**The band gap, electron affinity and ionisation energy of films with (11-20) faces that contain tin**

In this table you will find 18 films with (11-20) faces that contain tin. I computed their band gap, electron affinity and ionisation energy with PBE, running the unnamed code.

```
crystal            crystal structure              film  band gap (eV)  electron affinity (eV)  ionisation energy (eV)
GeSn2Te2Se(11-20)               P3m1             6.5 Å           0.55                   4.163                     4.7
GeSn4C3(11-20)                  P3m1             3.8 Å           0.63                   4.130                     4.8
SnPbSeS(11-20)                   R3m            12.8 Å           0.93                   3.588                     4.5
CdSnTeSe(11-20)                  R3m             8.7 Å           0.76                   3.976                     4.7
Sn2SeS(11-20)                   R-3m             8.4 Å           0.95                   3.671                     4.6
Si2GeSn(11-20)                   R3m   6.2 Å, H-capped           1.50                   3.264                     4.8
HgSnCO(11-20)                    R3m            10.9 Å           0.40                   4.922                     5.3
Si2Sn(11-20)                    P3m1   4.1 Å, H-capped           2.01                   3.052                     5.1
GeSn(11-20)                     R-3m   6.6 Å, H-capped           0.73                   3.980                     4.7
GeSn3(11-20)                    P3m1   4.5 Å, H-capped           2.15                   3.159                     5.3
Ge3Sn(11-20)                     R3m  12.7 Å, H-capped           0.21                   4.175                     4.4
Si3GeSn2C4(11-20)               P3m1             3.4 Å           0.89                   3.801                     4.7
Si5Sn(11-20)                    P3m1   8.0 Å, H-capped           1.20                   3.507                     4.7
Ge2Sn(11-20)                   P-3m1   6.4 Å, H-capped           0.84                   3.804                     4.6
Si4Ge2SnC3(11-20)                R3m             3.5 Å           0.60                   4.036                     4.6
Si3Ge2SnC2(11-20)               P3m1             3.6 Å           0.74                   3.923                     4.7
SnPbSe2(11-20)                  R-3m            17.3 Å           0.58                   3.921                     4.5
CdSnTe3(11-20)                   R3m             4.4 Å           1.08                   3.947                     5.0
```

If I compare two crystals from the table, the one with the larger electron affinity more often than not has the smaller band gap. I would point to CdSnTeSe(11-20) and SnPbSe2(11-20) as a case that goes against this. Although CdSnTeSe(11-20) has the larger electron affinity (3.976 eV, compared with 3.921 eV), its band gap (0.76 eV) is larger than that of SnPbSe2(11-20) (0.58 eV). Of the crystals in the table, 5 contain carbon. Their mean electron affinity is 4.162 eV, against 3.708 eV for the remaining ones.